Below are calculated values of the work function and density of states near the Fermi level for 6 films that contain copper. The method throughout was vdW-DF-C09, run in SIESTA. These runs used structures relaxed previously with PBEsol.

| crystal | crystal structure | film | work function (eV) | DOS within 0.2 eV of the Fermi level (states/eV per atom) |
|---|---|---|---|---|
| Al4CuRu(100) | I422 | 5.9 Å | 4.1 | 0.7 |
| ZrCuSn2(100) | P4/nmm | 6.2 Å | 4.1 | 0.8 |
| CuAu5Sn6(10-10) | P-3m1 | 11.2 Å | 4.3 | 0.5 |
| ZrCu2P2(0001) | P-3m1 | 18.2 Å | 4.7 | 0.2 |
| NiCu(10-10) | R-3m | 4.3 Å | 4.9 | 1.4 |
| Cu3Se2(100) | P-42_1m | 12.5 Å | 5.6 | 0.7 |

No obvious pattern links the work function of these crystals to their density of states near the Fermi level.